**Crystals that contain oxygen: minimum direct gap and formation energy**

For 8 crystals that contain oxygen, the minimum direct gap and formation energy listed here were obtained from calculations with PBEsol, carried out in Quantum ESPRESSO. The mean atomic mass is not a result of the calculations. It follows directly from the chemical formula.

```
crystal      structure  minimum direct gap (eV)  formation energy (eV/atom)  mean atomic mass (u)
SrCaHf2O6        Fm-3m                     3.72                      -3.364                 58.07
Y2O3           P-42_1c                     3.48                      -3.433                 45.16
ZrHf3O8          Pm-3m                     3.43                      -3.559                 62.89
CaLiSnHO4         P2_1                     2.73                      -1.994                 28.84
Al2Ga2Bi2O9       Pbam                     2.63                      -2.106                 50.36
Ta2Pb2O7         Fd-3m                     1.70                      -2.315                 80.75
AgSbSO            P3m1                     1.46                      -0.378                 69.42
AlInCdO4           R3m                     1.09                      -1.942                 45.46
```

Crystals with a higher formation energy tend, on the whole, to have a smaller minimum direct gap. The tendency does not hold for SrCaHf2O6 and ZrHf3O8. With a formation energy of -3.364 eV/atom, SrCaHf2O6 lies above ZrHf3O8 at -3.559 eV/atom, yet the minimum direct gap of SrCaHf2O6 is larger, with 3.72 eV against 3.43 eV. Another departure concerns CaLiSnHO4 and Ta2Pb2O7. Although CaLiSnHO4 possesses the higher formation energy of the two, -1.994 eV/atom as opposed to -2.315 eV/atom, its minimum direct gap of 2.73 eV is larger than that of Ta2Pb2O7, which is 1.70 eV. At the upper end of the range in minimum direct gap stands SrCaHf2O6, with 3.72 eV. At the lower end stands AlInCdO4, with 1.09 eV. These calculations leave open whether every crystal listed can be synthesised. Several of them exist only on paper.